We calculate the formation energy, effective electron mass and band gap of 7 crystals of three elements with PBE, using Quantum ESPRESSO, and collect the results in the table below. The mean atomic mass is not a result of the calculations. It follows directly from the formula.

```
crystal	structure	formation energy (eV/atom)	electron mass (mₑ)	band gap (eV)	mean atomic mass (u)
Mg3ZnO4	R-3m	-2.34	0.332	3.14	25.3
K2ClF	Pma2	-2.27	0.528	5.03	33.2
LiGaO2	P4_12_12	-1.99	0.414	3.24	27.2
K6BrCl5	P2/m	-1.97	0.441	4.72	41.0
Al6GaP7	R3m	-0.61	0.346	1.55	32.0
Cd5Te2S3	I-4m2	-0.54	0.066	0.41	91.3
Cu3I2Br	Cc	-0.26	0.148	0.86	87.4
```

You can see a tendency for the effective electron mass to be larger where the band gap is larger. Mg3ZnO4 and Al6GaP7 go against the tendency. The band gap of Mg3ZnO4 is larger (3.14 eV, compared with 1.55 eV), and still its effective electron mass is smaller: 0.332 mₑ compared with 0.346 mₑ. Of all entries, K2ClF shows the largest effective electron mass (0.528 mₑ) and Cd5Te2S3 the smallest (0.066 mₑ).